Calculations with PBEsol in GPAW 26.7.0 were carried out for 9 point defects in crystals that contain niobium, and the resulting density of states near the Fermi level, change in volume per atom and distance to the site's neighbours are collected in the table.

```
crystal    crystal structure                                              defect  DOS within 0.4 eV of the Fermi level (states/eV per atom)  change in volume (%)  mean distance to neighbours (Å)
Nb2InC              P6_3/mmc                           N-doped, cell of 32 atoms                                                        0.4                −0.359                           2.1630
Ti7Nb3Si6              P-62m                                            14.3% Ta                                                        0.8                 1.016                           2.6220
Ta2NbIr              Heusler                                            12.5% Pd                                                        0.6                 0.235                           2.7956
NbSiC2                   R3m                                              25% Al                                                        0.4                 1.808                           2.0316
NbS                  WC type                                            5.56% Ta                                                        0.6                −0.005                           2.4931
NbN                     Amm2   25% Ta, −1.2% biaxial strain in the (10-10) plane                                                        0.1                 0.018                           2.2053
HfTaNbC3                P3m1                          Zr-doped, cell of 24 atoms                                                        0.3                 1.114                           2.2781
NbP                  WC type  12.5% Cr, +1.5% biaxial strain in the (0001) plane                                                        0.4                −1.861                           2.4468
NbAl2Ru                I-4m2                                              20% Zr                                                        0.5                 1.215                           2.8138
```

The lowest density of states near the Fermi level is obtained for NbN with 25% Ta (0.1 states/eV per atom) and the highest density of states near the Fermi level for Ti7Nb3Si6 with 14.3% Ta (0.8 states/eV per atom). On the whole, distance to the site's neighbours increases along with density of states near the Fermi level: where the density of states near the Fermi level is higher, the distance to the site's neighbours is usually larger too. A counterexample is given by N-doped Nb2InC and Zr-doped HfTaNbC3. Although N-doped Nb2InC has the higher density of states near the Fermi level (0.4 states/eV per atom against 0.3 states/eV per atom), a smaller distance to the site's neighbours is obtained for it (2.1630 Å against 2.2781 Å). This is also observed for Ti7Nb3Si6 with 14.3% Ta and NbAl2Ru with 20% Zr. Here, Ti7Nb3Si6 with 14.3% Ta is found to have the higher density of states near the Fermi level of the two (0.8 states/eV per atom, against 0.5 states/eV per atom for NbAl2Ru with 20% Zr), but a distance to the site's neighbours of 2.6220 Å, which is smaller than the 2.8138 Å of NbAl2Ru with 20% Zr.